### Table: formation energy, mean nearest-neighbour distance and density of crystals that contain carbon

Here are formation energy, mean nearest-neighbour distance and density for 9 crystals that contain carbon. None of these are measured. They were calculated with PBEsol in VASP 6.6.1.

<table>
<tr><th>crystal</th><th>structure</th><th>formation energy (eV/atom)</th><th>mean nearest-neighbour distance (Å)</th><th>density (g/cm³)</th></tr>
<tr><td>BaCO3</td><td>R3m</td><td>-2.33</td><td>1.5827</td><td>4.386</td></tr>
<tr><td>RbAl3C5</td><td>Amm2</td><td>0.76</td><td>1.7865</td><td>1.976</td></tr>
<tr><td>Y2C3</td><td>I-43d</td><td>-0.34</td><td>1.7962</td><td>5.254</td></tr>
<tr><td>Si5PbC6</td><td>P3m1</td><td>0.17</td><td>1.9032</td><td>5.055</td></tr>
<tr><td>TiWC2</td><td>P3m1</td><td>0.10</td><td>2.0315</td><td>8.864</td></tr>
<tr><td>HfTaAl4C5</td><td>R3m</td><td>-0.36</td><td>2.0493</td><td>6.986</td></tr>
<tr><td>Ta2V2CN</td><td>P3m1</td><td>-0.77</td><td>2.0652</td><td>11.270</td></tr>
<tr><td>TaWMo2C4</td><td>P-6m2</td><td>-0.07</td><td>2.0835</td><td>10.377</td></tr>
<tr><td>Ta4SiC3</td><td>P6_3/mmc</td><td>-0.63</td><td>2.2520</td><td>13.354</td></tr>
</table>

Crystals with a larger mean nearest-neighbour distance mostly have a higher density as well. Compare RbAl3C5 with BaCO3. RbAl3C5 has the larger mean nearest-neighbour distance: 1.7865 Å against 1.5827 Å. Its density is lower, though: 1.976 g/cm³ against 4.386 g/cm³. The highest density in the table belongs to Ta4SiC3. The lowest belongs to RbAl3C5.